Using r2SCAN+rVV10 in VASP, I worked out the band gaps for 13 crystals of space group R3, and these calculated values make up the table below. Prior to the calculations reported here, each structure was relaxed with PBE. Unlike the other columns, the mean atomic mass comes straight from the formula rather than from the calculations.

```
crystal,band gap (eV),mean atomic mass (u)
Sc3AlO6,4.893,25.78
Al3InO6,4.171,29.18
HfZn2SiO6,3.854,43.33
AlGa3O6,3.706,33.21
Al2GaInO6,3.501,33.45
Na2TaNbO6,3.117,41.58
Ba3Mg2HgB3O9F3,3.090,42.60
Li2NbBiO6,1.590,41.18
Si3Ge,0.589,39.22
Si3C,0.485,24.07
Ni4Si3Ge,0.000,48.96
Si7C,0.000,26.08
Si7Ge,0.000,33.65
```

With nearly equal mean atomic mass, 25.78 u for Sc3AlO6 and 26.08 u for Si7C, the two crystals still have a clearly different band gap, 4.893 eV and 0.000 eV. The mean atomic mass and the band gap do not appear to be related in any obvious way here.